The following table collects the calculated substitution energy and change in volume per atom of 7 point defects in crystals that contain gallium. The calculations were carried out in UPET at the PET-MAD-S 1.6 level.

```
crystal     crystal structure                      defect  substitution energy (eV)  change in volume (%)
GaBiTeO6                 P312  Zn-doped, cell of 54 atoms                      2.23                   0.0
AlGa7Pt4                P-43m  Zn-doped, cell of 48 atoms                      0.24                   0.0
GaAlAs2                    Cm  Zn-doped, cell of 36 atoms                      0.47                  −0.2
Al4Ga2P3N3               P3m1  Sn-doped, cell of 48 atoms                      2.68                   1.0
GaInN2                     Cm  Sn-doped, cell of 36 atoms                      0.96                   1.6
NaGa4                  I4/mmm   W-doped, cell of 25 atoms                      3.95                   2.7
Ga3Sb2As                 P3m1  Se-doped, cell of 24 atoms                     −0.31                  −0.8
```

- The change in volume per atom ranges from −0.8 % for Se-doped Ga3Sb2As to 2.7 % for W-doped NaGa4.
- Crystals with a larger change in volume per atom tend to have a higher substitution energy as well.
- The tendency does not hold for Zn-doped AlGa7Pt4 and Zn-doped GaAlAs2. With a change in volume per atom of 0.0 %, Zn-doped AlGa7Pt4 exceeds Zn-doped GaAlAs2 (−0.2 %), but the substitution energy of Zn-doped AlGa7Pt4, 0.24 eV, is lower than that of Zn-doped GaAlAs2, 0.47 eV.

All defects considered are neutral. Their energies are given for exchange of atoms with the pure elements.